Table of volume per atom, elastic constant C11, Young's modulus and elastic constant C12 for crystals that contain titanium

The table lists 7 crystals that contain titanium with their volume per atom, elastic constant C11, Young's modulus and elastic constant C12. We calculate all values with PBE in VASP.

<table>
<tr><th>crystal</th><th>structure</th><th>volume per atom (Å³)</th><th>C11 (GPa)</th><th>Young's modulus (GPa)</th><th>C12 (GPa)</th></tr>
<tr><td>TiCrCN</td><td>P4/mmm</td><td>9.4</td><td>468.53</td><td>419.0</td><td>143</td></tr>
<tr><td>YTi3N4</td><td>Pm-3m</td><td>10.9</td><td>482.20</td><td>386.7</td><td>104</td></tr>
<tr><td>TiPt3</td><td>Cu3Au type</td><td>15.4</td><td>341.25</td><td>286.4</td><td>184</td></tr>
<tr><td>Ti3AuC</td><td>Pm-3m</td><td>14.6</td><td>362.70</td><td>274.2</td><td>75</td></tr>
<tr><td>TiNbAl5Co</td><td>P4/mmm</td><td>15.2</td><td>195.26</td><td>191.6</td><td>126</td></tr>
<tr><td>CaTiSeO2</td><td>P4/mmm</td><td>16.2</td><td>278.98</td><td>157.5</td><td>111</td></tr>
<tr><td>Ba2TiO4</td><td>I4/mmm</td><td>15.8</td><td>187.22</td><td>139.1</td><td>69</td></tr>
</table>

The volume per atom of CaTiSeO2 is 16.2 Å³. This is the largest value here. The smallest value belongs to TiCrCN, at 9.4 Å³. Crystals with a larger volume per atom mostly have a lower Young's modulus. An exception is TiPt3 against Ti3AuC: TiPt3 has the larger volume per atom of the two (15.4 Å³ against 14.6 Å³), yet its Young's modulus of 286.4 GPa is higher than that of Ti3AuC (274.2 GPa).

Expect PBE to give volumes slightly above measured ones, and densities slightly too low. These calculations do not show whether all of these crystals can be made. Some of them exist only on paper.